### Point defects in crystals that contain oxygen, with calculated gap between filled and empty levels, maximum shift of a host atom and defect formation energy

The table below lists gap between filled and empty levels, maximum shift of a host atom and defect formation energy for 8 point defects in crystals that contain oxygen, calculated with PBEsol in VASP.

```
crystal   crystal structure                                                                      defect  gap between filled and empty levels (eV)  max. shift of a host atom (Å)  defect formation energy (eV)
Al2SiO5                Pnnm                                   O vacancy (site 1 of 4), cell of 31 atoms                                      4.05                           0.25                          6.02
Al2O3                   R3m                                   O vacancy (site 1 of 3), cell of 34 atoms                                      3.33                           0.12                          5.73
MgPbO2               P4/nmm                                         Pb-on-Mg antisite, cell of 32 atoms                                      1.83                           0.47                          4.11
Mg2Zn3O5                R3m                                   O vacancy (site 2 of 5), cell of 29 atoms                                      1.54                           0.29                          3.85
MgZn2O3                Imm2  Zn-on-Mg antisite, +1% biaxial strain in the (100) plane, cell of 30 atoms                                      1.16                           0.02                          2.40
MgH4C4O4                 C2                                            H interstitial, cell of 27 atoms                                      0.87                           0.54                          2.13
Bi2SeO2              I4/mmm                                           Bi interstitial, cell of 26 atoms                                      0.00                           1.10                          5.68
ZrTiO4               I4_1/a                                            H interstitial, cell of 25 atoms                                      0.00                           0.27                          1.63
```

Of all entries, the O vacancy in Al2SiO5 has the highest defect formation energy (6.02 eV) and the H interstitial in ZrTiO4 the lowest (1.63 eV). In general, the defect formation energy is higher where the gap between filled and empty levels is larger.

The Zn-on-Mg antisite in MgZn2O3 and the Bi interstitial in Bi2SeO2 do not follow the tendency. The gap between filled and empty levels is 1.16 eV for the Zn-on-Mg antisite in MgZn2O3 and 0.00 eV for the Bi interstitial in Bi2SeO2, so larger for the Zn-on-Mg antisite in MgZn2O3, while the defect formation energy of the Zn-on-Mg antisite in MgZn2O3 (2.40 eV) is lower than that of the Bi interstitial in Bi2SeO2 (5.68 eV). The 4 crystals that contain magnesium have a mean defect formation energy of 3.12 eV. The others have a mean of 4.76 eV. The defects are neutral, and their energies refer to atoms exchanged with the pure elements.